The following volume per atom and density values were obtained from VASP 6.6.1 calculations with PBE. The set comprised 8 crystals of three elements. Unlike the other columns, the mean atomic mass came directly from the composition.

```
crystal	volume per atom (Å³)	density (g/cm³)	mean atomic mass (u)
Li2AlO (C2/m)	12.73	1.9	14.2
K2SiB2 (I4/mmm)	17.08	2.5	25.6
Mg5ZnS6 (P1)	17.72	3.0	31.6
Pd3RuTe2 (P-3m1)	17.94	10.4	112.6
In2TeO2 (P-3m1)	18.34	7.0	77.8
SnPbO2 (P2_1/m)	20.68	7.2	89.5
Na2Zn2Sn (I4/mmm)	24.28	4.0	59.1
ZnIn2Cl4 (I4/mmm)	32.37	3.2	62.4
```

A higher mean atomic mass mostly went together with a higher density. The trend did not hold for ZnIn2Cl4 compared with Na2Zn2Sn. Although ZnIn2Cl4 had the higher mean atomic mass (62.4 u versus 59.1 u), its density (3.2 g/cm³) was lower than that of Na2Zn2Sn (4.0 g/cm³).

ZnIn2Cl4 was the less dense of the two even though its atoms were heavier. Each atom took up more room, 32.37 Å³ against 24.28 Å³ for Na2Zn2Sn, and since density is mean atomic mass over volume per atom, this accounted for the difference. The density was highest for Pd3RuTe2 (10.4 g/cm³) and lowest for Li2AlO (1.9 g/cm³).